Here we look at 15 crystals that contain palladium. For each one, the table gives the Fermi velocity, maximum atomic spin moment and degree of spin polarisation near the Fermi level, calculated with r2SCAN using VASP 6.6.1. These calculations did not relax the structures themselves. The structures had already been relaxed with PBEsol.

```
crystal,structure,mean Fermi velocity (×10⁵ m/s),max. spin moment of an atom (μB),degree of spin polarisation (%)
MnPd3,Cu3Au type,4.24,4.10,29.9
MnNiPdPt,Pmmm,4.74,3.91,21.1
MnCoNiPd,Pmm2,4.53,3.73,45.0
MnFeCoPd,P4mm,3.44,3.53,55.7
MnFe2Pd,P3m1,2.84,3.37,64.7
FePd2Pt,Pmmm,3.93,3.37,48.4
FeCoAuPd,Pmmm,3.90,3.28,64.6
FePd,R-3m,4.15,3.10,67.8
FeCo2Pd,P4/mmm,4.09,3.07,65.4
FeCo2Pd,I4/mmm,4.29,2.97,62.8
FeCo2Pd,Pmmm,3.21,2.87,68.2
CoPd,Pmmn,3.48,2.08,73.3
CoNiPd,P3m1,3.47,2.02,72.2
Ni2PdPt,R3m,3.84,0.92,57.5
NiPd,Pmmn,2.79,0.90,79.3
```

Of all the crystals in the table, MnNiPdPt has the highest Fermi velocity, at 4.74 ×10⁵ m/s, and NiPd has the lowest Fermi velocity, at 2.79 ×10⁵ m/s. In this table, a higher Fermi velocity mostly comes with a lower degree of spin polarisation near the Fermi level. We should read this as a tendency, since not every pair of crystals follows it. We can see an exception when we compare FePd with MnFeCoPd. FePd has the higher Fermi velocity (4.15 ×10⁵ m/s against 3.44 ×10⁵ m/s), and yet its degree of spin polarisation near the Fermi level of 67.8 % is higher than the 55.7 % of MnFeCoPd.